Crystals of three elements: minimum direct gaps

We ran PBE calculations in GPAW 26.7.0 on 10 crystals of three elements, and the table shows the resulting minimum direct gaps. Before these calculations, all structures were relaxed with PBEsol. The mean atomic mass in the table was not calculated but simply worked out from each formula.

\begin{tabular}{lrr}
\hline
crystal & minimum direct gap (eV) & mean atomic mass (u) \\
\hline
Si3SnO8 (P3m1) & 3.23 & 28 \\
InAlN2 (P4/mmm) & 2.33 & 42 \\
ScNbO4 (Cmmm) & 2.28 & 34 \\
Sc2PbS4 (Pnma) & 1.67 & 61 \\
LiCoO2 (P6\_3mc) & 1.16 & 24 \\
TaAsO4 (Cmmm) & 1.06 & 53 \\
GaInP2 (P-4m2) & 1.04 & 62 \\
CdSnO3 (R3c) & 0.83 & 56 \\
Ga2AsP (C2/m) & 0.70 & 61 \\
Pb3TeSe2 (P2\_1/m) & 0.38 & 151 \\
\hline
\end{tabular}

There is a general tendency for the minimum direct gap to be smaller in crystals whose mean atomic mass is higher, with some exceptions. One exception to this is InAlN2, which has a higher mean atomic mass than LiCoO2 (42 u against 24 u), yet its minimum direct gap of 2.33 eV is larger than the 1.16 eV of LiCoO2. The same happens with Sc2PbS4 and TaAsO4: although the mean atomic mass of Sc2PbS4 is higher (61 u compared with 53 u), the minimum direct gap of Sc2PbS4 is larger, at 1.67 eV against 1.06 eV for TaAsO4. The largest minimum direct gap in the table belongs to Si3SnO8 (3.23 eV), and the smallest to Pb3TeSe2 (0.38 eV).